Progress table: mean nearest-neighbour distance, bulk modulus and minimum optical phonon frequency of crystals that contain barium

This report covers 13 crystals that contain barium. For each of them I calculated the mean nearest-neighbour distance, bulk modulus and minimum optical phonon frequency with MACE-MPA-0 in MACE, and the table gives the values.

| crystal | structure | mean nearest-neighbour distance (Å) | bulk modulus (GPa) | min. optical phonon at Γ (cm⁻¹) |
|---|---|---|---|---|
| Ba2SiGe | Amm2 | 3.01 | 29.6 | 65.6 |
| BaPO3 | P2_1/c | 1.79 | 37.0 | 52.5 |
| BaLiP | P-62m | 3.01 | 37.9 | 70.8 |
| Ba4Se3O | Pm-3m | 3.24 | 41.6 | -141.5 |
| BaSrCa2Sb2O | I4mm | 2.84 | 42.9 | 59.7 |
| BaHfAl2O6 | P2_1/m | 1.88 | 70.6 | -176.0 |
| Ba2AlOsS6 | Fm-3m | 2.59 | 72.7 | -133.4 |
| Ba3GeO4 | Pm-3m | 2.71 | 73.6 | -372.6 |
| BaCdSn2O6 | R3 | 2.16 | 96.1 | 98.4 |
| Ba2TlRuO6 | Fm-3m | 2.22 | 109.7 | -115.2 |
| BaNaNbSnO6 | F-43m | 2.20 | 146.1 | -66.7 |
| BaPt3O6 | Cmmm | 2.09 | 151.5 | 69.6 |
| BaRuO3 | cubic perovskite | 2.20 | 158.3 | 124.4 |

I find the highest minimum optical phonon frequency for BaRuO3, at 124.4 cm⁻¹, and the lowest minimum optical phonon frequency for Ba3GeO4, at -372.6 cm⁻¹. The values of minimum optical phonon frequency do not follow the bulk modulus in any obvious way. I compared Ba2AlOsS6 and Ba3GeO4, whose bulk modulus is almost the same at 72.7 GPa and 73.6 GPa. Their minimum optical phonon frequency, however, is clearly different, -133.4 cm⁻¹ for the first and -372.6 cm⁻¹ for the second.

I have written imaginary phonon frequencies as negative numbers in this table, so any negative value marks a structure that is not stable in this form. These results do not establish that all of the crystals can be made. Some of them exist so far only on paper.